Computed minimum optical phonon frequency, effective hole mass and volume per atom of crystals with the half-Heusler structure

Each row is one of 10 crystals with the half-Heusler structure, and the columns give the minimum optical phonon frequency, effective hole mass and volume per atom. The numbers are calculated, using PBEsol as implemented in the unnamed code.

```
crystal  min. optical phonon at Γ (cm⁻¹)  hole mass (mₑ)  volume per atom (Å³)
TiNiSi                            304.27            1.14                13.994
TiNiGe                            246.62            0.87                14.575
HfRhP                             213.58            0.32                17.103
HfNiGe                            198.85            0.53                16.193
TaIrGe                            180.80            0.65                17.657
LiCuS                             165.85            0.44                13.697
CeSO                              135.26            1.18                18.163
YPtSb                             131.87            0.09                23.203
CeSeO                              54.29            1.17                20.132
CeTeO                            -130.47            1.21                24.288
```

If you scan the volume per atom column, the top value belongs to CeTeO with 24.288 Å³ and the bottom value to LiCuS with 13.697 Å³. The volume per atom and the minimum optical phonon frequency mostly pull in opposite directions here. Where the volume per atom is larger, the minimum optical phonon frequency is usually lower. Not every pair fits. For HfRhP the volume per atom is 17.103 Å³ and for LiCuS it is 13.697 Å³, so HfRhP is ahead there. Its minimum optical phonon frequency, however, is higher: 213.58 cm⁻¹ for HfRhP, 165.85 cm⁻¹ for LiCuS. The negative numbers in the frequency column aren't really negative. They stand for imaginary frequencies, and an imaginary frequency tells you the structure is not stable as it is built here.